This table covers 16 films that contain nickel. Their mean nearest-neighbour distance and surface energy were calculated in UPET 0.3.1 at the PET-OMAD-S level.

```
crystal	crystal structure	film	mean nearest-neighbour distance (Å)	surface energy (J/m²)
NiS(11-20)	NiAs type	6.8 Å	2.2037	0.41
NiO(001)	rock salt	10.2 Å	1.9650	0.45
InNi2Sn(110)	Heusler	4.5 Å	2.6250	0.76
NiAgSn2(10-10)	P-3m1	7.2 Å	2.5666	0.88
LaNiSi(110)	I4_1md	7.4 Å	2.4778	0.99
NiSi2(111)	fluorite	9.4 Å	2.3056	1.16
NiPtGe2(100)	Pmn2_1	3.6 Å	2.4308	1.22
LiNiO2(001)	I4_1/amd	4.2 Å	1.9115	1.40
NiAg(10-10)	R-3m	5.4 Å	2.4711	1.42
NiGe(010)	Pnma	7.0 Å	2.3224	1.66
NiPtSi2(100)	Pmn2_1	10.5 Å	2.3133	1.84
Ni3Pd2PtSi3(010)	Amm2	10.6 Å	2.3298	1.96
Ni2Si(100)	Pnma	9.8 Å	2.2917	2.05
CoNiGe2(010)	Pmc2_1	17.6 Å	2.3089	2.12
HfNi2Si2(100)	I4/mmm	5.6 Å	2.3233	2.27
FeNiB2(010)	Pmc2_1	7.8 Å	1.9145	2.87
```

Here the surface energy does not follow the mean nearest-neighbour distance in any obvious way.